This table holds 10 crystals that contain chlorine. Each row gives the density, mean nearest-neighbour distance, band gap and formation energy, calculated with PBE in VASP 6.6.1.

\begin{tabular}{lrrrrr}
\hline
crystal & structure & density (g/cm³) & mean nearest-neighbour distance (Å) & band gap (eV) & formation energy (eV/atom) \\
\hline
Cs2Sn2I3Cl3 & Pmmm & 3.8 & 3.1568 & 0.3 & -1.240 \\
CsRb3PbCl6 & R-3c & 3.3 & 3.1055 & 4.2 & -1.776 \\
Cs2Ca2Br3Cl3 & P-6m2 & 3.0 & 3.0247 & 4.4 & -2.166 \\
CsTlCl3 & Fm-3m & 4.1 & 2.9530 & 1.0 & -1.350 \\
CaPb2Cl6 & I4/mmm & 4.0 & 2.7902 & 2.5 & -1.438 \\
Ag3AuCl4 & I4/mmm & 6.2 & 2.7306 & 0.0 & -0.283 \\
K2MoBr3Cl3 & R3m & 3.1 & 2.7195 & 0.0 & -1.307 \\
K2Ta2P3Cl3 & Amm2 & 4.6 & 2.6517 & 0.0 & -0.518 \\
Cu4AgCl5 & Immm & 4.9 & 2.4930 & 0.0 & -0.267 \\
HfPtP2Cl2 & P2/m & 6.6 & 2.3935 & 0.0 & -0.454 \\
\hline
\end{tabular}

The table shows a trend. The mean nearest-neighbour distance is usually larger in crystals whose band gap is larger. An exception is Cs2Ca2Br3Cl3 against Cs2Sn2I3Cl3: Cs2Ca2Br3Cl3 has the larger band gap of the two (4.4 eV against 0.3 eV), yet its mean nearest-neighbour distance of 3.0247 Å is smaller than that of Cs2Sn2I3Cl3 (3.1568 Å). The mean nearest-neighbour distance ranges from 2.3935 Å for HfPtP2Cl2 to 3.1568 Å for Cs2Sn2I3Cl3. We cannot tell from these calculations whether all the crystals can be made. Some of them are so far only on paper.